## Crystals of space group P6/mmm that contain boron: elastic constant C12, density and Poisson's ratio

The table lists the elastic constant C12, density and Poisson's ratio of 8 crystals of space group P6/mmm that contain boron, calculated with MACE-MPA-0 in MACE.

\begin{tabular}{lrrr}
\hline
crystal & C12 (GPa) & density (g/cm³) & Poisson's ratio \\
\hline
AlB2 & 193.1 & 3.20 & 0.3688 \\
MnB2 & 188.8 & 5.93 & 0.2207 \\
YZrCo6B4 & 151.5 & 7.58 & 0.2750 \\
WB2 & 133.9 & 12.99 & 0.2712 \\
MgB2 & 90.7 & 2.69 & 0.2146 \\
HfB2 & 75.5 & 11.09 & 0.1410 \\
Y3ScB8 & 59.4 & 4.81 & 0.1716 \\
HoB2 & 44.4 & 8.83 & 0.1635 \\
\hline
\end{tabular}

Elastic constant C12 and Poisson's ratio tend to rise together, with a higher elastic constant C12 mostly paired with a higher Poisson's ratio. Compare MnB2 with YZrCo6B4: elastic constant C12 188.8 GPa against 151.5 GPa, Poisson's ratio 0.2207 against 0.2750. The elastic constant C12 of MnB2 is higher, and still its Poisson's ratio is lower. The highest Poisson's ratio in the table belongs to AlB2, 0.3688, the lowest to HfB2, 0.1410.